All the values in the table below come from calculations, not measurements: PBE+D3(BJ) in VASP was used to work out the band gap and layer spacing of 11 sheets that contain bismuth.

<table>
<tr><th>crystal</th><th>form</th><th>band gap (eV)</th><th>layer spacing (Å)</th></tr>
<tr><td>NbBiCl</td><td>2 layers</td><td>0.00</td><td>7.5383</td></tr>
<tr><td>Bi2Sb2Se3S3</td><td>2 layers</td><td>0.39</td><td>9.3124</td></tr>
<tr><td>Bi3N4</td><td>turned 180°, N over Bi</td><td>0.00</td><td>9.8109</td></tr>
<tr><td>BiSbS3</td><td>turned 180°, S over S</td><td>0.76</td><td>10.0749</td></tr>
<tr><td>BiTeCl</td><td>2 layers</td><td>1.08</td><td>6.2970</td></tr>
<tr><td>ScBiTe2S</td><td>2 layers</td><td>0.00</td><td>9.8350</td></tr>
<tr><td>NbBiSe2S2</td><td>2 layers</td><td>0.20</td><td>5.7587</td></tr>
<tr><td>AgBiAsCl</td><td>4 layers</td><td>0.00</td><td>7.1776</td></tr>
<tr><td>Bi2Sb2TeSe4S</td><td>2 layers</td><td>0.34</td><td>9.6185</td></tr>
<tr><td>BiAsTeSe2</td><td>3 layers</td><td>0.42</td><td>9.4668</td></tr>
<tr><td>Bi2Te3</td><td>parallel, Te over Te</td><td>0.80</td><td>11.3214</td></tr>
</table>

Knowing the band gap of a crystal in this table tells us little about its layer spacing.